### A survey of gap between filled and empty levels, outward shift of the neighbours and maximum shift of a host atom in point defects in crystals that contain selenium

Below, 14 point defects in crystals that contain selenium are compared by their gap between filled and empty levels, outward shift of the neighbours and maximum shift of a host atom, each calculated with GFN1-xTB as implemented in tblite 0.8.0.

```
crystal     crystal structure                                                                      defect  gap between filled and empty levels (eV)  mean outward shift of neighbours (Å)  max. shift of a host atom (Å)
WSe2                 P6_3/mmc         W vacancy, −3% biaxial strain in the (0001) plane, cell of 23 atoms                                      0.00                                 −0.16                            0.2
W4Se7S                   P3m1                                  Se vacancy (site 6 of 7), cell of 35 atoms                                      0.55                                 −0.13                            0.2
NbSeS                       –                                   S-on-Se antisite, sheet, cell of 36 atoms                                      0.00                                 −0.04                            0.1
W2Mo2SeS7                  Pm                            W-on-Mo antisite (next to 6 S), cell of 24 atoms                                      1.43                                 −0.03                            0.0
W2Se3S                   P3m1                            S-on-Se antisite (site 3 of 3), cell of 24 atoms                                      1.45                                 −0.02                            0.0
Pt4Se7S                     –                    Pt-on-Se antisite (site 1 of 5), sheet, cell of 24 atoms                                      1.03                                 −0.02                            0.0
PtSeS                       –                                   Pt-on-S antisite, sheet, cell of 36 atoms                                      1.17                                 −0.01                            0.1
W2SeS3                   P3m1                   Se-on-W antisite (next to 3 S and 3 Se), cell of 24 atoms                                      0.21                                  0.00                            0.1
W2Mo2Se5S3               P3m1                           S-on-Mo antisite (next to 6 Se), cell of 36 atoms                                      0.00                                  0.01                            0.5
W4Se3S5                    Cm                                   W vacancy (site 1 of 4), cell of 23 atoms                                      0.00                                  0.02                            0.5
MoSeS                   P-6m2  Se-on-S antisite, +2% biaxial strain in the (0001) plane, cell of 24 atoms                                      0.94                                  0.02                            0.0
W4Se5S3                    Pm                                   W vacancy (site 2 of 4), cell of 23 atoms                                      0.00                                  0.02                            0.5
WMoSe3S                  P3m1                                          Mo-on-W antisite, cell of 24 atoms                                      0.92                                  0.03                            0.0
W2MoSe2S4                   –            Se-on-W antisite (next to 4 S and 2 Se), sheet, cell of 27 atoms                                      0.39                                  0.04                            0.2
```

Of all entries, the Se-on-W antisite in W2MoSe2S4 shows the largest outward shift of the neighbours, 0.04 Å, and the W vacancy in WSe2 the smallest, −0.16 Å. The outward shift of the neighbours does not follow the maximum shift of a host atom in any clear way across this set. Of the crystals in the table, 5 contain molybdenum. Their mean outward shift of the neighbours is 0.01 Å, against −0.04 Å for the others.